The table below lists the maximum zone-centre phonon frequency without LO shift, minimum optical phonon frequency and density of 8 crystals of four elements, calculated with SevenNet-0 in SevenNet.

```
crystal      structure  max. phonon at Γ, no LO shift (cm⁻¹)  min. optical phonon at Γ (cm⁻¹)  density (g/cm³)
Al5CoNi3Cu        P4mm                                   326                               59            5.870
CoNi3Si2Ge2         Pm                                   351                               99            7.118
AlGa2As2P           Pm                                   355                               62            4.241
SnPbBi2O6       P4/mmm                                   505                             -200            8.426
Ba2RuSnO6       P4/mmm                                   620                               82            6.928
LaNbPb2O6       P4/mmm                                   765                             -348            7.457
Sr2LaTaO6       P4/mmm                                   792                             -261            6.058
NaLiTa2O6         Amm2                                   869                             -179            6.412
```

The minimum optical phonon frequency does not follow the density in any clear way here. Averaged over the 5 crystals that contain oxygen, the density comes to 7.056 g/cm³. The other crystals average 5.743 g/cm³. The density ranges from 4.241 g/cm³ for AlGa2As2P to 8.426 g/cm³ for SnPbBi2O6.

Look for negative values among the phonon frequencies below. Each one marks an imaginary frequency, and this means the structure is not stable as it stands.